The table below collects the lattice parameter b and lattice parameter a for 6 crystals of space group P-1 that contain aluminium, computed with PET-MAD-S 1.6 in UPET. As for the mean atomic mass, that's read straight off the formula rather than computed.

```
crystal,b (Å),mean atomic mass (u),a (Å)
AlCu,6.3263,45,4.078
Li9Al4,5.4085,13,4.451
AlAuPt2F12,5.2670,53,4.825
AlAgPt2F12,5.2797,47,4.858
AlCuPt2F12,5.3367,44,4.905
Al2SiO5,7.1272,20,5.578
```

Nothing in the table has a lattice parameter a above that of Al2SiO5, 5.578 Å, or below that of AlCu, 4.078 Å. Here the mean atomic mass doesn't say much about the lattice parameter a, and the two don't line up in any clear way. For AlCuPt2F12 4.905 Å, AlAgPt2F12 4.858 Å, AlAuPt2F12 4.825 Å, where one element steps down a group, the lattice parameter a decreases from each crystal to the next.